### Table of change in volume per atom and distance to the site's neighbours: point defects in crystals that contain sulfur

The table below lists the change in volume per atom and distance to the site's neighbours of 11 point defects in crystals that contain sulfur, as calculated with PBE in VASP.

| crystal | crystal structure | defect | change in volume (%) | mean distance to neighbours (Å) |
|---|---|---|---|---|
| CdSnS3 | R-3 | Tl-doped, cell of 30 atoms | 2.08 | 2.7536 |
| Ta5AuS | F-43m | Te-doped, cell of 28 atoms | 3.15 | 2.7053 |
| CdHgS2 | Pmm2 | 8.33% As | 0.92 | 2.6179 |
| Zn4CdTeS4 | R3m | Ga-doped, cell of 30 atoms | 1.43 | 2.6123 |
| Cd2SeS | P3m1 | 11.1% As, −2.4% biaxial strain in the (0001) plane | 0.26 | 2.6006 |
| MgCdSeS | P3m1 | Ag-doped, cell of 36 atoms | -0.40 | 2.5776 |
| Li2TaNbS6 | Pmc2_1 | W-doped, cell of 40 atoms | -0.92 | 2.4297 |
| Mg2Zn3CdS6 | P3m1 | Li-doped, cell of 36 atoms | -1.04 | 2.4014 |
| MnCr2S4 | spinel | Al-doped, cell of 28 atoms | -0.43 | 2.3041 |
| CdZnS2 | P3m1 | 5.56% N | -2.57 | 2.1360 |
| LiLaSO | P4/nmm | 25% Hf | -5.51 | 2.0723 |

As a rule, though not always, the crystals whose change in volume per atom is larger are also those whose distance to the site's neighbours is larger. Not every pair fits, however. For Te-doped Ta5AuS and Tl-doped CdSnS3 the change in volume per atom is 3.15 % and 2.08 %, and the distance to the site's neighbours is 2.7053 Å and 2.7536 Å, so the larger change in volume per atom here goes with the smaller distance to the site's neighbours. No crystal in the table exceeds Te-doped Ta5AuS in change in volume per atom, which reaches 3.15 % there, and none falls below LiLaSO with 25% Hf, at -5.51 %.